**Mean nearest-neighbour distance, density of states near the Fermi level and band gap computed for crystals with the cubic perovskite structure**

For 10 crystals with the cubic perovskite structure, the mean nearest-neighbour distance, density of states near the Fermi level and band gap were calculated with LDA in GPAW and are given in the table.

| crystal | mean nearest-neighbour distance (Å) | DOS within 0.2 eV of the Fermi level (states/eV per atom) | band gap (eV) |
|---|---|---|---|
| AgWO3 | 2.0829 | 0.215 | 0.0 |
| BaTaO3 | 2.1874 | 0.222 | 0.0 |
| CsHfF3 | 2.3361 | 0.750 | 0.0 |
| BaGeO3 | 2.1027 | 0.164 | 0.0 |
| NaMoS3 | 2.5171 | 0.552 | 0.0 |
| CaCuH3 | 1.9094 | 0.040 | 0.0 |
| SrPbO3 | 2.2606 | 0.120 | 0.0 |
| TaClF3 | 2.1575 | 0.326 | 0.0 |
| YGaRh3 | 2.4249 | 0.958 | 0.0 |
| CaNiH3 | 1.8640 | 0.167 | 0.0 |

A tendency is seen for the mean nearest-neighbour distance to be larger in crystals whose density of states near the Fermi level is higher. AgWO3 does not follow this tendency. Compared with SrPbO3, it has the higher density of states near the Fermi level (0.215 states/eV per atom against 0.120 states/eV per atom), but the smaller mean nearest-neighbour distance (2.0829 Å against 2.2606 Å). A mean nearest-neighbour distance of 2.5171 Å is calculated for NaMoS3, the largest value in the table. The smallest, 1.8640 Å, belongs to CaNiH3.